Here are 7 oxygen interstitials, each with its defect formation energy and maximum shift of a host atom as calculated using PBE in VASP.

\begin{tabular}{lrrrr}
\hline
crystal & crystal structure & defect & defect formation energy (eV) & max. shift of a host atom (Å) \\
\hline
MgO & zinc blende & O interstitial, cell of 33 atoms & 1.4 & 0.776 \\
TiSiC2 & P3m1 & O interstitial, cell of 37 atoms & -1.3 & 0.547 \\
AlGa2As3 & Cm & O interstitial, −1.6\% biaxial strain in the (10-10) plane, cell of 25 atoms & -1.4 & 0.430 \\
InAg3 & Cu3Au type & O interstitial, cell of 33 atoms & -0.6 & 0.247 \\
Pd & fcc & O interstitial, cell of 28 atoms & 1.1 & 0.222 \\
MgCu2 & cubic Laves & O interstitial, cell of 25 atoms & -1.9 & 0.206 \\
TaN & P-62m & O interstitial, cell of 37 atoms & -2.0 & 0.077 \\
\hline
\end{tabular}

As a loose trend, the maximum shift of a host atom is larger in those crystals whose defect formation energy is higher. One pair that breaks the pattern is the O interstitial in Pd and the O interstitial in TiSiC2. Although the O interstitial in Pd has a higher defect formation energy (1.1 eV, compared with −1.3 eV for the O interstitial in TiSiC2), its maximum shift of a host atom is smaller (0.222 Å, compared with 0.547 Å). For defect formation energy, the O interstitial in MgO sits at the upper end of the table with 1.4 eV and the O interstitial in TaN at the lower end with −2.0 eV.

Energies are quoted for neutral defects, with the pure elements serving as the source and sink of atoms.